This table covers 8 crystals of space group Amm2 that contain iron. The columns give volume per atom and net spin moment per atom outside the frozen 4f shells, calculated with PBE using VASP 6.6.1.

```json
[
  {"crystal": "SmHo2Ga7Fe2", "volume per atom (Å³)": 19.0, "net moment per atom, without frozen 4f (μB)": 0.00},
  {"crystal": "Nd3Fe3Ge7", "volume per atom (Å³)": 19.0, "net moment per atom, without frozen 4f (μB)": 0.02},
  {"crystal": "NdYAl2Fe2", "volume per atom (Å³)": 18.8, "net moment per atom, without frozen 4f (μB)": 0.00},
  {"crystal": "TbFeNi2Sn2", "volume per atom (Å³)": 17.8, "net moment per atom, without frozen 4f (μB)": 0.15},
  {"crystal": "HoAlFe", "volume per atom (Å³)": 17.8, "net moment per atom, without frozen 4f (μB)": 0.53},
  {"crystal": "Pr2Fe6Sn3", "volume per atom (Å³)": 19.6, "net moment per atom, without frozen 4f (μB)": 0.00},
  {"crystal": "ErAlFe", "volume per atom (Å³)": 17.7, "net moment per atom, without frozen 4f (μB)": 0.52},
  {"crystal": "Tm2Fe3Ge3", "volume per atom (Å³)": 16.7, "net moment per atom, without frozen 4f (μB)": 0.79}
]
```

- As a tendency, a larger volume per atom goes with a smaller net spin moment per atom outside the frozen 4f shells.
- The tendency does not hold for Nd3Fe3Ge7 and NdYAl2Fe2. Nd3Fe3Ge7 has a larger volume per atom (19.0 Å³ vs. 18.8 Å³). Its net spin moment per atom outside the frozen 4f shells is nonetheless larger (0.02 μB vs. 0.00 μB).
- With a volume per atom of 17.8 Å³, TbFeNi2Sn2 nearly matches ErAlFe at 17.7 Å³. The net spin moment per atom outside the frozen 4f shells is 0.15 μB for TbFeNi2Sn2 but 0.52 μB for ErAlFe.

Volumes from PBE tend to be slightly larger than measured ones. So the densities come out slightly too low.